### Computed mean nearest-neighbour distance and density for crystals that contain lithium

For 19 crystals that contain lithium, the mean nearest-neighbour distance and density were calculated with PET-OMat-S using UPET and are given below.

| crystal | structure | mean nearest-neighbour distance (Å) | density (g/cm³) |
|---|---|---|---|
| LiMgPdSn | P4/nmm | 2.80 | 6.0 |
| Li2TlAg | Heusler | 2.86 | 7.5 |
| Li2TaNbSe6 | P4/m | 2.63 | 5.4 |
| NaLiTa3MnO8 | R3m | 2.07 | 7.2 |
| LiSbS2 | P2_1/m | 2.53 | 3.7 |
| LiMo6S8 | R-3 | 2.42 | 5.1 |
| LiZnAs | half-Heusler | 2.58 | 4.6 |
| BaLi | CsCl type | 3.83 | 2.8 |
| KLiS | P4/nmm | 2.76 | 2.0 |
| LiCdB2 | P-6m2 | 2.03 | 4.6 |
| Li2YB2C | I4/mmm | 1.94 | 2.9 |
| LiSi2 | I4/mcm | 2.43 | 2.4 |
| Li2AgAuPd2O4 | Pmm2 | 2.07 | 7.7 |
| LiIn2Ag | P4/mmm | 3.06 | 7.0 |
| Li2FeP2S6 | P312 | 2.20 | 2.6 |
| Li2SnN2 | P-3m1 | 2.11 | 5.2 |
| LiPF6 | R-3 | 1.69 | 2.7 |
| Li3LaMn2 | P6/mmm | 2.81 | 3.7 |
| LiGa2CuS4 | I-4 | 2.32 | 3.6 |

BaLi has the largest mean nearest-neighbour distance in the table at 3.83 Å, while LiPF6 has the smallest at 1.69 Å. Knowing the density of a crystal in this table says little about its mean nearest-neighbour distance.